### Calculated formation energy, density and band gap of crystals that contain beryllium

All values in the table were calculated with PBE in VASP 6.6.1 and give the formation energy, density and band gap of 10 crystals that contain beryllium.

```json
[
  {"crystal": "BeAgAs (P6_3/mmc)", "formation energy (eV/atom)": 0.093, "density (g/cm³)": 6.254, "band gap (eV)": 0.00},
  {"crystal": "Zr5Be (R32)", "formation energy (eV/atom)": 0.114, "density (g/cm³)": 6.091, "band gap (eV)": 0.00},
  {"crystal": "BeCd3O4 (Cm)", "formation energy (eV/atom)": -1.271, "density (g/cm³)": 6.061, "band gap (eV)": 0.25},
  {"crystal": "ZnBe4Cu (F-43m)", "formation energy (eV/atom)": -0.068, "density (g/cm³)": 4.835, "band gap (eV)": 0.00},
  {"crystal": "Be4CdSe4S (Imm2)", "formation energy (eV/atom)": -0.752, "density (g/cm³)": 4.383, "band gap (eV)": 2.73},
  {"crystal": "Be2GeC (P6_3/mmc)", "formation energy (eV/atom)": 0.263, "density (g/cm³)": 3.811, "band gap (eV)": 0.00},
  {"crystal": "BeAl2O4 (Pnma)", "formation energy (eV/atom)": -2.966, "density (g/cm³)": 3.597, "band gap (eV)": 6.11},
  {"crystal": "CaBe3O4 (P-62c)", "formation energy (eV/atom)": -2.750, "density (g/cm³)": 2.721, "band gap (eV)": 3.89},
  {"crystal": "NaBe2BO3F2 (R32)", "formation energy (eV/atom)": -2.779, "density (g/cm³)": 2.284, "band gap (eV)": 5.64},
  {"crystal": "BeCl2 (P3_121)", "formation energy (eV/atom)": -1.390, "density (g/cm³)": 2.029, "band gap (eV)": 6.47}
]
```

A higher density mostly goes with a smaller band gap. Against this tendency, BeCd3O4 has a higher density than Be2GeC (6.061 g/cm³ and 3.811 g/cm³) and still a larger band gap (0.25 eV and 0.00 eV). BeAgAs has the highest density in the table (6.254 g/cm³), and BeCl2 has the lowest density (2.029 g/cm³).

Calculated band gaps at the PBE level generally underestimate measured ones. PBE usually gives volumes slightly larger than measured, and so densities slightly too low.